Here you will find 11 films that contain nitrogen with their work function and surface energy, each value calculated using LDA as implemented in VASP.

```
crystal           crystal structure    film  work function (eV)  surface energy (J/m²)
Ta2NbN3(010)                   Ima2  13.4 Å                4.77                   3.70
Hf2CN(10-10)                   R-3m   3.7 Å                3.89                   3.51
TiMo3C2N2(11-20)              P-3m1   5.7 Å                4.18                   3.38
NbAlN2(11-20)                  R-3m   7.2 Å                3.94                   3.25
Y2Sc2InN5(100)                 C2/m   9.4 Å                3.31                   3.07
HfWN2(11-20)                  P-6m2   8.7 Å                4.45                   2.82
Li2TaNbN4(010)                 C2/m   4.6 Å                4.50                   2.80
Mo2N(10-11)                    R-3m  12.2 Å                4.25                   2.77
Sc2InN3(100)                   C2/m  14.2 Å                4.38                   2.48
MoN(10-10)                NiAs type  10.0 Å                4.50                   1.81
ScInN2(110)                  P4/mmm   6.8 Å                4.11                   1.19
```

The work function does not appear to depend in any clear way on the surface energy for these crystals.